The 9 crystals that contain selenium in the following table are characterised by their Poisson's ratio and density, each value being the result of a calculation with LDA in the unnamed code.

| crystal | Poisson's ratio | density (g/cm³) |
|---|---|---|
| Mg2HgSeS2 (Cm) | 0.370 | 4.57 |
| Li3PSe4 (I-42m) | 0.372 | 3.56 |
| Ba2Se3S (Pc) | 0.355 | 5.03 |
| Ge3SnSe2S6 (R-3m) | 0.256 | 4.69 |
| Zn6TeSe3S2 (P3m1) | 0.311 | 5.31 |
| PdPt3Se8 (R-3) | 0.370 | 9.71 |
| GeSnSeS3 (C2/m) | 0.251 | 4.76 |
| Zn2Cd2Te3Se (R3m) | 0.334 | 5.94 |
| Ge2SeS3 (R-3m) | 0.286 | 4.59 |

The Poisson's ratio and the density of these crystals do not appear to be related in any clear way.